Using Stillinger-Weber in LAMMPS, we calculated the elastic constant C12, mean nearest-neighbour distance, density and elastic constant C11 of 12 crystals that contain sulfur, and the results are listed below.

| crystal | structure | C12 (GPa) | mean nearest-neighbour distance (Å) | density (g/cm³) | C11 (GPa) |
|---|---|---|---|---|---|
| ZnCdHg2Te2S2 | P3m1 | 42.30 | 2.54 | 6.703 | 82 |
| Hg3SeS2 | I-4m2 | 40.96 | 2.56 | 7.902 | 95 |
| Cd8TeSe4S3 | R3m | 33.47 | 2.58 | 5.467 | 101 |
| Cd4Hg2Se3S3 | P3m1 | 38.21 | 2.56 | 6.218 | 101 |
| Zn2Hg3Se2S3 | R3m | 51.93 | 2.45 | 6.761 | 111 |
| Cd5HgSeS5 | P3m1 | 37.31 | 2.53 | 5.471 | 112 |
| Zn7Se5S2 | R3m | 54.03 | 2.41 | 4.961 | 115 |
| ZnCdSeS | R3m | 41.06 | 2.43 | 5.033 | 120 |
| ZnHgS2 | P-4m2 | 52.23 | 2.40 | 6.143 | 124 |
| Zn5CdSe2S4 | P3m1 | 56.47 | 2.38 | 4.646 | 125 |
| CdZnS2 | R3m | 51.79 | 2.39 | 4.533 | 139 |
| Zn5CdTeS5 | P3m1 | 86.22 | 2.39 | 4.568 | 167 |

Crystals with a higher elastic constant C12 tend to have a smaller mean nearest-neighbour distance, though there are exceptions. Exceptions exist. Take Zn7Se5S2: its elastic constant C12, 54.03 GPa, is higher than that of CdZnS2, 51.79 GPa. Yet its mean nearest-neighbour distance, 2.41 Å, is larger than that of CdZnS2, 2.39 Å. Of the crystals listed, 8 contain zinc. Their mean elastic constant C12 is 54.50 GPa, while the others have a mean of 37.49 GPa. For elastic constant C12, the extremes are Zn5CdTeS5 (86.22 GPa), with the highest value, and Cd8TeSe4S3 (33.47 GPa), with the lowest value.